Films with (010) faces, calculated work function and density of states near the Fermi level

This table holds calculated values of the work function and density of states near the Fermi level for 20 films with (010) faces. All calculations used r2SCAN and were run in VASP. The geometries used here come from an earlier relaxation with PBE.

| crystal | crystal structure | film | work function (eV) | DOS within 0.2 eV of the Fermi level (states/eV per atom) |
|---|---|---|---|---|
| VPt2(010) | Immm | 3.8 Å | 5.56 | 1.68 |
| TiPtSi2(010) | Pmc2_1 | 14.0 Å | 4.84 | 0.55 |
| TaNbAsP(010) | Imm2 | 6.8 Å | 4.77 | 0.55 |
| TaNb3AsP3(010) | Cm | 8.4 Å | 4.71 | 0.58 |
| NiSb2(010) | Pnnm | 12.8 Å | 4.64 | 0.51 |
| TiVSi4(010) | P2_1/m | 5.3 Å | 4.64 | 0.54 |
| W3MoSi8(010) | Cmmm | 7.9 Å | 4.62 | 0.43 |
| WSiGe(010) | Fmm2 | 20.9 Å | 4.36 | 0.40 |
| TiAl2(010) | Cmmm | 18.2 Å | 4.34 | 0.44 |
| GeSn(010) | Fmmm | 10.9 Å | 4.31 | 0.47 |
| TiSiGe(010) | Imm2 | 8.7 Å | 4.27 | 0.39 |
| Ti2Al3Cu(010) | Cm | 7.7 Å | 4.07 | 0.88 |
| TiMoGe2(010) | P-6m2 | 4.5 Å | 3.80 | 0.93 |
| Zr3Ti2VC6(010) | C2/m | 14.3 Å | 3.23 | 0.28 |
| Ti5CN4(010) | Immm | 8.5 Å | 3.04 | 0.36 |
| Ti6CN5(010) | C2/m | 9.0 Å | 3.00 | 0.40 |
| Na2CuO2(010) | Immm | 4.5 Å | 2.82 | 0.19 |
| Hf2TiCN2(010) | Imm2 | 9.0 Å | 2.68 | 0.27 |
| ZrHfH4(010) | C2/m | 3.5 Å | 2.61 | 0.40 |
| Zr2HfCN2(010) | Immm | 9.2 Å | 2.35 | 0.23 |

Of all entries, VPt2(010) has the highest density of states near the Fermi level (1.68 states/eV per atom), while Na2CuO2(010) has the lowest (0.19 states/eV per atom). In most cases, the crystal with the higher density of states near the Fermi level also has the larger work function. Compare TiMoGe2(010) and NiSb2(010): TiMoGe2(010) has a higher density of states near the Fermi level, 0.93 states/eV per atom against 0.51 states/eV per atom, and still its work function of 3.80 eV is smaller than the 4.64 eV of NiSb2(010). The tendency also fails for Ti2Al3Cu(010) and W3MoSi8(010). Although the density of states near the Fermi level of Ti2Al3Cu(010) (0.88 states/eV per atom) is higher than that of W3MoSi8(010) (0.43 states/eV per atom), the work function of Ti2Al3Cu(010) (4.07 eV) is smaller than that of W3MoSi8(010) (4.62 eV). Splitting the table helps here: 3 crystals contain vanadium, with a mean density of states near the Fermi level of 0.83 states/eV per atom, while the other crystals average 0.47 states/eV per atom.